**Calculated maximum shift of a host atom and density of states near the Fermi level of germanium vacancies in crystals that contain germanium**

The table lists the maximum shift of a host atom and density of states near the Fermi level of 15 germanium vacancies in crystals that contain germanium, calculated with r2SCAN in the unnamed code.

\begin{tabular}{lrrrr}
\hline
crystal & crystal structure & defect & max. shift of a host atom (Å) & DOS within 0.4 eV of the Fermi level (states/eV per atom) \\
\hline
Cu3Ge & P6\_3/mmc & Ge vacancy, cell of 23 atoms & 0.08 & 0.256 \\
Nb5Ge3B & P6\_3/mcm & Ge vacancy, cell of 35 atoms & 0.08 & 0.469 \\
Ti6Ni16Ge7 & Fm-3m & Ge vacancy (site 2 of 2), cell of 28 atoms & 0.11 & 0.686 \\
Ni7PdSi4Ge4 & Pm & Ge vacancy (next to 6 Ni and 2 Si), cell of 31 atoms & 0.13 & 0.290 \\
TiWSiGe & Pmm2 & Ge vacancy (next to 2 Ge, 4 Si, 4 Ti and 2 W), cell of 31 atoms & 0.14 & 0.488 \\
Ti8Si5Ge3 & P2/m & Ge vacancy (site 1 of 2), cell of 31 atoms & 0.17 & 0.586 \\
Si3Ge4C & R3m & Ge vacancy (site 4 of 4), cell of 31 atoms & 0.20 & 0.167 \\
WMoSi2Ge2 & Amm2 & Ge vacancy (next to 2 Ge, 2 Mo, 3 Si and 3 W), cell of 35 atoms & 0.22 & 0.305 \\
Ti6SiGe2 & P-62m & Ge vacancy, cell of 53 atoms & 0.24 & 0.710 \\
TiVSi2Ge2 & F222 & Ge vacancy, cell of 35 atoms & 0.27 & 0.408 \\
Si5Ge5Pb2 & P3m1 & Ge vacancy (site 5 of 5), cell of 35 atoms & 0.29 & 0.170 \\
Si5Ge2SnC4 & P3m1 & Ge vacancy (3-fold site), cell of 47 atoms & 0.48 & 0.115 \\
Ag2GeO3 & Pmmn & Ge vacancy, cell of 23 atoms & 0.53 & 0.394 \\
Ti3Co3SiGe2 & P-6 & Ge vacancy (next to 6 Co and 3 Ti), cell of 26 atoms & 0.55 & 0.723 \\
GePb2 & I-4m2 & Ge vacancy, cell of 29 atoms & 0.74 & 0.336 \\
\hline
\end{tabular}

Within this table, the density of states near the Fermi level cannot be inferred from the maximum shift of a host atom. The two show no clear trend.